Calculations with VASP 6.6.1 at the PBE level have now been completed for 10 crystals of three elements, and the table gives their net spin moment per atom and formation energy. As for the mean atomic mass, it is given by the formula rather than computed.

| crystal | mean atomic mass (u) | net moment per atom (μB) | formation energy (eV/atom) |
|---|---|---|---|
| Fe14CoNi (Pm-3m) | 56.2 | 2.25 | -0.006 |
| FeCoNi (P2/m) | 57.8 | 1.64 | -0.029 |
| MnRuP (Pnma) | 62.3 | 1.09 | -0.482 |
| Li6Zn5Fe2 (I-43m) | 36.9 | 0.32 | -0.082 |
| MnNi5Ir6 (P4/mmm) | 125.1 | 0.09 | -0.002 |
| Zn12WMo (R-3m) | 76.0 | 0.02 | 0.008 |
| Li8Ni2Ge3 (R-3c) | 30.1 | 0.00 | -0.310 |
| Ti4CrAs (P4/mcc) | 53.1 | 0.00 | -0.258 |
| Ti2MnC2 (P4/mbm) | 34.9 | 0.00 | -0.498 |
| BaCo3Pb6 (Cmcm) | 155.7 | 0.00 | 0.055 |

Averaged over the 3 crystals that contain iron, the net spin moment per atom is 1.40 μB, compared with 0.17 μB for all others. As far as this table goes, knowing the mean atomic mass says little about the net spin moment per atom.